Maximum gap near the Fermi level and defect formation energy of tin vacancies in crystals that contain tin

We calculated the maximum gap near the Fermi level and defect formation energy of 15 tin vacancies in crystals that contain tin with PBE in Quantum ESPRESSO 7.5, and the results are listed below.

| crystal | crystal structure | defect | max. gap near the Fermi level (eV) | defect formation energy (eV) |
|---|---|---|---|---|
| Sn3N4 | Fd-3m | Sn vacancy (4-fold site), cell of 27 atoms | 0.2 | 7.320 |
| HfSnTe4 | I-4 | Sn vacancy, −1.2% biaxial strain in the (001) plane, cell of 29 atoms | 0.3 | 1.222 |
| SnPb2SeS2 | P3m1 | Sn vacancy, +1% biaxial strain in the (0001) plane, cell of 23 atoms | 0.3 | 1.673 |
| ZrTiPt2Sn2 | R3m | Sn vacancy (4-fold site), cell of 23 atoms | 0.3 | 3.886 |
| SnSe2 | – | Sn vacancy, sheet, cell of 35 atoms | 0.4 | 4.796 |
| Si3GeSn2N8 | Pm | Sn vacancy (site 2 of 2), cell of 27 atoms | 0.7 | 7.197 |
| TiSn3S8 | R-3m | Sn vacancy, cell of 23 atoms | 0.8 | 1.758 |
| SiSn3O8 | C2/m | Sn vacancy (site 1 of 2), cell of 35 atoms | 0.8 | 9.914 |
| Sn2SeS3 | Ima2 | Sn vacancy (next to 4 S and 2 Se), cell of 23 atoms | 0.8 | 3.190 |
| GeSn3O8 | Cmmm | Sn vacancy (site 2 of 2), cell of 23 atoms | 0.9 | 10.908 |
| SnO2 | I4_1/amd | Sn vacancy, cell of 29 atoms | 1.1 | 6.817 |
| MgZnSn2O6 | R3 | Sn vacancy (site 2 of 2), cell of 39 atoms | 1.4 | 9.934 |
| HfSn3O8 | Pmmm | Sn vacancy (site 3 of 3), cell of 23 atoms | 1.4 | 11.524 |
| SnSiO4 | P-42_1m | Sn vacancy, cell of 23 atoms | 1.6 | 9.367 |
| Ba2ZrSnO6 | P4/mmm | Sn vacancy, cell of 39 atoms | 2.8 | 10.585 |

On the whole, crystals with a higher defect formation energy also have a larger maximum gap near the Fermi level, though not every pair follows this. Not all crystals follow this pattern. The defect formation energy is higher for the Sn vacancy in Sn3N4 (7.320 eV) than for the Sn vacancy in TiSn3S8 (1.758 eV), whereas the maximum gap near the Fermi level of the Sn vacancy in Sn3N4 (0.2 eV) is smaller than that of the Sn vacancy in TiSn3S8 (0.8 eV). Of all the crystals in the table, the Sn vacancy in Ba2ZrSnO6 has the largest maximum gap near the Fermi level at 2.8 eV, while the Sn vacancy in Sn3N4 has the smallest maximum gap near the Fermi level at 0.2 eV. The defect energies are for neutral defects, with atoms exchanged with the pure elements.